**Density of states near the Fermi level and volume per atom of crystals that contain nickel**

The table below lists the density of states near the Fermi level and volume per atom of 14 crystals that contain nickel, all calculated with PBEsol in CP2K.

| crystal | structure | DOS within 0.2 eV of the Fermi level (states/eV per atom) | volume per atom (Å³) |
|---|---|---|---|
| MnCo2NiB4 | Pm | 0.4 | 7.70 |
| Al3Ni4Pt | Im-3m | 0.5 | 12.13 |
| CoNiIrMo | Pmmm | 1.1 | 12.39 |
| CoNiSi | half-Heusler | 1.6 | 12.52 |
| Ni3PtSi3Ge | Pm | 0.3 | 13.07 |
| NiIrGe | Amm2 | 0.7 | 13.35 |
| CoNiRuSi6 | Imm2 | 0.4 | 13.47 |
| Ni2Pd2PtSi3 | Pm | 0.5 | 13.54 |
| NiPdGe | Amm2 | 0.3 | 13.54 |
| NiAs | NiAs type | 0.6 | 14.15 |
| LuAlNiRe | F-43m | 0.8 | 15.39 |
| In3Ni2Ag | Cmmm | 0.5 | 18.54 |
| BaNiCuAs2 | I-4m2 | 0.6 | 20.06 |
| BaNiS3 | P6_3/mmc | 0.3 | 21.09 |

If we sort the crystals by density of states near the Fermi level, the volume per atom values come out in no recognisable order. If we sort by volume per atom, BaNiS3 comes out on top with 21.09 Å³ and MnCo2NiB4 ends up last with 7.70 Å³. As always with such calculations, they do not show whether all of these crystals can be made, and some have only been studied on paper.